# Table of Debye temperature, Poisson's ratio, density and bulk modulus for crystals of space group Cmc2_1

All values in the table were calculated with PET-OMAD-S using UPET 0.3.1. They cover the Debye temperature, Poisson's ratio, density and bulk modulus of 10 crystals of space group Cmc2_1.

```
crystal    elastic Debye temperature (K)  Poisson's ratio  density (g/cm³)  bulk modulus (GPa)
Sc2AlN3                            647.1             0.31            3.641                 164
MoAsP                              484.6             0.26            7.228                 165
ZrHf2AlN                           371.8             0.25            9.784                 134
AlGa2As3                           322.1             0.27            4.752                  67
Pt4Si3Ge                           294.8             0.35           12.804                 180
In3AsP2                            262.7             0.30            5.062                  61
LiSnSb                             184.3             0.32            5.631                  36
CdHg2SeS2                          162.5             0.38            6.936                  56
CdHg2Se2S                          155.3             0.38            7.116                  53
Mg2PbSe2S                          134.9             0.40            4.410                  32
```

The highest Poisson's ratio belongs to Mg2PbSe2S and the lowest Poisson's ratio to ZrHf2AlN. Poisson's ratio and Debye temperature mostly move in opposite directions in this set. Sc2AlN3 has a higher Poisson's ratio than ZrHf2AlN, 0.31 against 0.25, but a higher Debye temperature, 647.1 K against 371.8 K. This runs against the trend. Of the entries, 3 contain selenium. Their mean Poisson's ratio is 0.39, compared with 0.29 for the remainder.